### Calculated values of net spin moments per atom across crystals that contain manganese

Below we give the net spin moments per atom for 8 crystals that contain manganese, as calculated with r2SCAN+rVV10 in the unnamed plane-wave code. We derive the mean atomic mass from each formula, independently of the calculations.

```
crystal	structure	mean atomic mass (u)	net moment per atom (μB)
MnCo5Pt2	I4/mmm	92.47	1.767
MnCo5Pd2	I4/mmm	70.31	1.753
MnCo5Ni2	I4/mmm	58.37	1.754
MnFe6Co	I4/mmm	56.12	2.646
MnCu2SnS4	I-42m	53.62	0.625
MnAl	P4/mmm	40.96	1.317
MnB2	P6/mmm	25.52	0.932
Ti2MnB6	R-3m	23.95	0.340
```

A larger net spin moment per atom mostly goes with a higher mean atomic mass in this set. Compared with MnCo5Pd2, MnFe6Co has a larger net spin moment per atom (2.646 μB against 1.753 μB), yet a lower mean atomic mass (56.12 u against 70.31 u), contrary to the trend. With almost equal net spin moment per atom, 1.767 μB for MnCo5Pt2 and 1.754 μB for MnCo5Ni2, the two crystals still differ clearly in mean atomic mass: 92.47 u against 58.37 u.